### Table of maximum gap near the Fermi level, defect formation energy and maximum atomic spin moment for point defects in crystals that contain chlorine

For 7 point defects in crystals that contain chlorine, I calculated the maximum gap near the Fermi level, defect formation energy and maximum atomic spin moment with PBE in VASP, and the results are in the table below.

| crystal | crystal structure | defect | max. gap near the Fermi level (eV) | defect formation energy (eV) | max. spin moment of an atom (μB) |
|---|---|---|---|---|---|
| CoCl2 | – | Cl vacancy, sheet, cell of 35 atoms | 0.3 | 1.72 | 2.49 |
| K3Mn2Cl7 | I4/mmm | K vacancy (12-fold site), cell of 23 atoms | 0.9 | 3.31 | 4.30 |
| Cs2PtCl6 | Fm-3m | Cs vacancy, cell of 35 atoms | 2.0 | 5.37 | 0.10 |
| Cd2HgCl6 | – | Cd vacancy, sheet, cell of 26 atoms | 2.7 | 5.04 | 0.24 |
| KCl | rock salt | Cl vacancy, cell of 31 atoms | 4.1 | 4.45 | 0.01 |
| K3BrCl2 | P-6m2 | K vacancy (next to 3 Br and 3 Cl), cell of 23 atoms | 4.7 | 4.62 | 0.18 |
| KNaCl2 | R-3m | Na vacancy, cell of 27 atoms | 5.1 | 4.87 | 0.09 |

Broadly speaking, a crystal with a larger maximum atomic spin moment has a smaller maximum gap near the Fermi level, but the pattern is not strict. Compare the K vacancy in K3Mn2Cl7 with the Cl vacancy in CoCl2. The maximum atomic spin moment of the K vacancy in K3Mn2Cl7 is larger (4.30 μB against 2.49 μB), and still its maximum gap near the Fermi level of 0.9 eV is larger than that of the Cl vacancy in CoCl2, which is 0.3 eV. Looking at maximum atomic spin moment, the K vacancy in K3Mn2Cl7 comes out highest at 4.30 μB and the Cl vacancy in KCl lowest at 0.01 μB.